## Computed formation energies of crystals of space group P2/m

The table lists the formation energies of 16 crystals of space group P2/m, calculated with PBE in VASP 6.6.1. Mean atomic mass: taken from the formula, not from the calculations.

```
crystal     formation energy (eV/atom)  mean atomic mass (u)
NbV3O8                          -2.451                 31.14
TiTa2RuO8                       -2.414                 53.24
LiV2O4                          -2.285                 24.69
ReMoO6                          -1.734                 47.27
Li4CoCuO4                       -1.402                 21.42
ZrTi2VC2N2                      -1.181                 36.24
ScAl2InN4                       -0.891                 33.72
Zr2HfSnTe8                      -0.652                125.04
GaInSe2                         -0.397                 85.62
Ta3Nb2Ru5                       -0.329                123.40
Zr4Mn2In5                       -0.222                 95.35
Nb4Co7Cu                        -0.117                 70.64
Fe3CoNi8                        -0.080                 58.00
TaVW2                           -0.054                149.89
Mn2Fe3Ni5                       -0.026                 57.09
Ni2PdPt                         -0.006                104.72
```

Crystals with a higher formation energy mostly have a higher mean atomic mass as well. This does not hold for Mn2Fe3Ni5 and Zr2HfSnTe8. The formation energy of Mn2Fe3Ni5, -0.026 eV/atom, exceeds the -0.652 eV/atom of Zr2HfSnTe8, but the mean atomic mass of Mn2Fe3Ni5 is lower: 57.09 u against 125.04 u. It remains open from these calculations whether all of these crystals can be made. Some of them are known only on paper.